Calculated substitution energy and maximum gap near the Fermi level of aluminium-doped crystals that contain oxygen

This table records the substitution energy and maximum gap near the Fermi level calculated for 16 aluminium-doped crystals that contain oxygen. The unnamed code was used with PBE throughout.

| crystal | crystal structure | defect | substitution energy (eV) | max. gap near the Fermi level (eV) |
|---|---|---|---|---|
| TiSiO4 | P2 | Al-doped, cell of 36 atoms | 3.0 | 3.691 |
| ZrTi2Pb3O9 | Cmm2 | Al-doped, cell of 30 atoms | 2.9 | 2.285 |
| Y2O3 | P-3m1 | Al-doped, cell of 45 atoms | 1.8 | 4.218 |
| Mg2SiGeO6 | R3 | Al-doped, cell of 40 atoms | 1.8 | 4.328 |
| Mg2SiSnO6 | R3 | Al-doped, cell of 40 atoms | 1.5 | 3.406 |
| Na2CO3 | C2/m | Al-doped, cell of 48 atoms | 1.0 | 3.451 |
| SiGeO4 | Cmmm | Al-doped, cell of 48 atoms | 0.6 | 2.743 |
| Li2GeO3 | Cmc2_1 | Al-doped, cell of 36 atoms | -0.8 | 3.470 |
| Mg3ZnO4 | P2/m | Al-doped, cell of 32 atoms | -1.2 | 2.561 |
| Y2Ge2O7 | Fd-3m | Al-doped, cell of 44 atoms | -1.4 | 3.175 |
| MgZn2O3 | Cmc2_1 | Al-doped, cell of 24 atoms | -2.4 | 1.536 |
| Si3GeO8 | Cmmm | Al-doped, cell of 48 atoms | -2.5 | 3.738 |
| ZnSb2O4 | P4_2/mbc | Al-doped, cell of 28 atoms | -2.7 | 2.212 |
| InGaZnO4 | R3m | Al-doped, cell of 49 atoms | -3.2 | 1.208 |
| Ti2CoNiO6 | R3 | Al-doped, cell of 40 atoms | -4.7 | 0.483 |
| WSiO4 | I-4m2 | Al-doped, cell of 24 atoms | -4.9 | 2.156 |

Crystals with a larger maximum gap near the Fermi level mostly had a higher substitution energy as well. One counterexample was Al-doped Si3GeO8, whose maximum gap near the Fermi level of 3.738 eV was larger than that of Al-doped ZrTi2Pb3O9, at 2.285 eV. Its substitution energy, -2.5 eV, was nevertheless lower than the 2.9 eV found for Al-doped ZrTi2Pb3O9.